Computed values for point defects in crystals that contain ruthenium: distance to the site's neighbours, density of states near the Fermi level and change in volume per atom

This table covers 6 point defects in crystals that contain ruthenium. For each, the distance to the site's neighbours, density of states near the Fermi level and change in volume per atom were computed with HSE06. The unnamed code was used.

```
crystal  crystal structure                      defect  mean distance to neighbours (Å)  DOS within 0.4 eV of the Fermi level (states/eV per atom)  change in volume (%)
Ru2B3             P6_3/mmc  Al-doped, cell of 40 atoms                            2.310                                                      0.163                  2.44
AlRu             CsCl type                    6.25% As                            2.745                                                      0.392                  0.98
Ru                     hcp  Au-doped, cell of 36 atoms                            2.715                                                      0.599                  0.76
NbRu3           Cu3Au type  Hf-doped, cell of 32 atoms                            2.770                                                      0.857                  0.63
Nb3Ru               P4/mmm  Mo-doped, cell of 32 atoms                            2.749                                                      0.442                 -0.39
RuSi             CsCl type  Mn-doped, cell of 32 atoms                            2.437                                                      0.101                 -1.00
```

The density of states near the Fermi level ranges from 0.101 states/eV per atom for Mn-doped RuSi to 0.857 states/eV per atom for Hf-doped NbRu3. A tendency is seen between distance to the site's neighbours and density of states near the Fermi level. Where the distance to the site's neighbours is larger, the density of states near the Fermi level is mostly higher too. One exception is AlRu with 6.25% As compared with Au-doped Ru: AlRu with 6.25% As has the larger distance to the site's neighbours of the two (2.745 Å against 2.715 Å), yet its density of states near the Fermi level is lower (0.392 states/eV per atom against 0.599 states/eV per atom).